### Calculated mean nearest-neighbour distance and elastic constant C12 for crystals that contain barium

Entries: 17 crystals that contain barium. For each, mean nearest-neighbour distance and elastic constant C12 as calculated with rigid-ion Morse (LAMMPS).

```
crystal       structure  mean nearest-neighbour distance (Å)  C12 (GPa)
BaSr2ZrTi2O9      P-3m1                                2.145     110.59
Ba2TiSiO6         Fm-3m                                2.089     185.95
BaSrZrSnO6       P4/mmm                                2.231      85.21
Ba2ZrSnO6         Fm-3m                                2.240      94.43
Ba3SnO5          I4/mcm                                2.289      27.04
BaCaZr2O6         Fm-3m                                2.253      73.92
Ba2CaSn3O9       P4/mmm                                2.203      97.24
BaTiFe2O6            R3                                1.990     113.46
BaSrTiO4           I4mm                                2.163      76.08
Ba2ZrGeO6        P4/mmm                                2.140     102.07
BaSr2Zr3O9        P-3m1                                2.252     103.73
BaCaTiO4           I4mm                                2.130      77.42
BaAl2SnO6        P4/mmm                                2.018     226.15
Ba3Zr2O7         I4/mmm                                2.266      63.16
Ba2CaTi3O9       P4/mmm                                2.122     135.47
BaSrTi2O6        P4/mmm                                2.143     130.97
Ba7CaSn8O24       Pm-3m                                2.223      97.04
```

Range of mean nearest-neighbour distance: from 1.990 Å for BaTiFe2O6 to 2.289 Å for Ba3SnO5. Crystals with a larger mean nearest-neighbour distance mostly have a lower elastic constant C12.

Exception: BaSr2Zr3O9 has the larger mean nearest-neighbour distance (2.252 Å vs 2.130 Å for BaCaTiO4), but its elastic constant C12 is higher (103.73 GPa vs 77.42 GPa). Ba2ZrSnO6 and BaSrTiO4 also go against the trend: Ba2ZrSnO6 has the larger mean nearest-neighbour distance (2.240 Å vs. 2.163 Å), but its elastic constant C12 is higher (94.43 GPa vs. 76.08 GPa).